We run VASP with PBE on 13 crystals that contain iridium and report their calculated volume per atom and formation energy in the table. The formula alone fixes the mean atomic mass, so the calculations do not affect it.

\begin{tabular}{lrrr}
\hline
crystal & mean atomic mass (u) & volume per atom (Å³) & formation energy (eV/atom) \\
\hline
LaIr3SiGe (P6/mmm) & 136.0 & 17.6 & -0.807 \\
GaIr2As (P-6m2) & 132.3 & 16.7 & -0.197 \\
Sm2Mn3Ir9 (Cmcm) & 156.8 & 16.3 & -0.253 \\
TaIr (P4/mmm) & 186.6 & 16.1 & -0.594 \\
Ir3Mo (P6\_3/mmc) & 168.2 & 14.7 & -0.342 \\
PdIrSi (P-62m) & 108.9 & 14.5 & -0.535 \\
CoIrSi4 (R-3m) & 60.6 & 14.2 & -0.464 \\
Sc2VIr5C2 (P4/mbm) & 112.6 & 13.5 & -0.235 \\
Al6CoIr5 (Cmmm) & 98.5 & 13.4 & -0.892 \\
Co2PtIrSi4 (Pm) & 77.2 & 13.3 & -0.623 \\
Co2Ir (I4/mmm) & 103.4 & 12.2 & 0.072 \\
Co3Ir (P6\_3/mmc) & 92.3 & 11.8 & 0.013 \\
Ni7IrSi4 (P-3m1) & 59.6 & 11.4 & -0.503 \\
\hline
\end{tabular}

Crystals with a larger volume per atom mostly have a higher mean atomic mass as well. One exception involves CoIrSi4 and Co2Ir. The volume per atom of CoIrSi4 is larger (14.2 Å³ against 12.2 Å³), but its mean atomic mass is lower (60.6 u against 103.4 u). The volume per atom barely separates Ir3Mo (14.7 Å³) from PdIrSi (14.5 Å³), yet their mean atomic mass differs clearly, at 168.2 u and 108.9 u.